**Table of band gap, density, mean nearest-neighbour distance and formation energy for crystals that contain selenium**

The table gives calculated values for 13 crystals that contain selenium. It shows the band gap, density, mean nearest-neighbour distance and formation energy. We used r2SCAN in the unnamed plane-wave code for all of them.

```json
[
  {"crystal": "Sn2Pb2Te3Se (Pmmm)", "band gap (eV)": 0.000, "density (g/cm³)": 7.15, "mean nearest-neighbour distance (Å)": 3.150, "formation energy (eV/atom)": -0.4114},
  {"crystal": "Sc4Se3S (Pm-3m)", "band gap (eV)": 0.000, "density (g/cm³)": 4.73, "mean nearest-neighbour distance (Å)": 2.700, "formation energy (eV/atom)": -1.8853},
  {"crystal": "TaNb3Se8 (Cmmm)", "band gap (eV)": 0.000, "density (g/cm³)": 6.44, "mean nearest-neighbour distance (Å)": 2.542, "formation energy (eV/atom)": -0.7691},
  {"crystal": "InSbTeSe (Ima2)", "band gap (eV)": 0.000, "density (g/cm³)": 5.79, "mean nearest-neighbour distance (Å)": 2.886, "formation energy (eV/atom)": -0.1537},
  {"crystal": "GeSnTeSe (P4/mmm)", "band gap (eV)": 0.000, "density (g/cm³)": 6.01, "mean nearest-neighbour distance (Å)": 2.982, "formation energy (eV/atom)": -0.1092},
  {"crystal": "InCdAgSe3 (Cm)", "band gap (eV)": 0.197, "density (g/cm³)": 5.58, "mean nearest-neighbour distance (Å)": 2.603, "formation energy (eV/atom)": -0.5981},
  {"crystal": "ZnHgSe2 (Pna2_1)", "band gap (eV)": 0.512, "density (g/cm³)": 6.80, "mean nearest-neighbour distance (Å)": 2.507, "formation energy (eV/atom)": -0.5403},
  {"crystal": "LiScCo4Se8 (F-43m)", "band gap (eV)": 1.044, "density (g/cm³)": 5.59, "mean nearest-neighbour distance (Å)": 2.420, "formation energy (eV/atom)": -0.6463},
  {"crystal": "GaCd2AgSeS3 (Cm)", "band gap (eV)": 1.307, "density (g/cm³)": 4.95, "mean nearest-neighbour distance (Å)": 2.400, "formation energy (eV/atom)": -0.7149},
  {"crystal": "Mg6TeSe5 (C2/m)", "band gap (eV)": 2.026, "density (g/cm³)": 4.31, "mean nearest-neighbour distance (Å)": 2.710, "formation energy (eV/atom)": -1.3630},
  {"crystal": "Zn2SeS (Pmn2_1)", "band gap (eV)": 2.150, "density (g/cm³)": 4.75, "mean nearest-neighbour distance (Å)": 2.362, "formation energy (eV/atom)": -0.9094},
  {"crystal": "Mg2ZnSe2S (I-4m2)", "band gap (eV)": 2.753, "density (g/cm³)": 3.52, "mean nearest-neighbour distance (Å)": 2.466, "formation energy (eV/atom)": -1.3127},
  {"crystal": "Mg6Se5S (P-62m)", "band gap (eV)": 3.242, "density (g/cm³)": 3.95, "mean nearest-neighbour distance (Å)": 2.683, "formation energy (eV/atom)": -1.4781}
]
```

The density and the formation energy tend to rise together. A crystal with a higher density usually has a higher formation energy too. Sc4Se3S does not fit the trend when compared with Mg2ZnSe2S. It has the higher density of the two (4.73 g/cm³ and 3.52 g/cm³). However, its formation energy is lower (-1.8853 eV/atom and -1.3127 eV/atom). The 3 crystals that contain magnesium have a mean density of 3.93 g/cm³. For the rest, the mean is 5.78 g/cm³.